# Table of formation energy and extinction coefficient at 193 nm: crystals that contain cadmium

Using GPAW 26.7.0 and PBEsol, the formation energy and extinction coefficient at 193 nm were calculated for 9 crystals that contain cadmium. The results are tabulated below.

```
crystal            structure  formation energy (eV/atom)  extinction coefficient at 193 nm
CdPbP2                 P-4m2                        0.11                             2.357
Cd2Cu2AsP              P-6m2                        0.07                             2.223
CdGeP2                 I-42d                       -0.10                             2.522
CdWSe4                  Pnc2                       -0.18                             1.762
ZnCdW2Se8                 P2                       -0.19                             1.828
CdCu2GeSe4             I-42m                       -0.32                             2.088
NaCdF3      cubic perovskite                       -2.22                             0.473
KCdF3       cubic perovskite                       -2.39                             0.510
RbCdF3      cubic perovskite                       -2.42                             0.492
```

- Among the crystals listed, CdGeP2 has the highest extinction coefficient at 193 nm, at 2.522, while NaCdF3 has the lowest, at 0.473.
- Crystals with a higher formation energy tend to have a higher extinction coefficient at 193 nm as well, although the trend is not without exceptions.
- CdWSe4 and CdCu2GeSe4 run counter to this tendency. CdWSe4 has the higher formation energy of the two, -0.18 eV/atom against -0.32 eV/atom, but a lower extinction coefficient at 193 nm, 1.762 against 2.088.
- A mean extinction coefficient at 193 nm of 0.492 is found for the 3 crystals that contain fluorine, against 2.130 for all other entries.

Calculations of this type leave open whether all of these crystals can be made, and a number of them exist only on paper.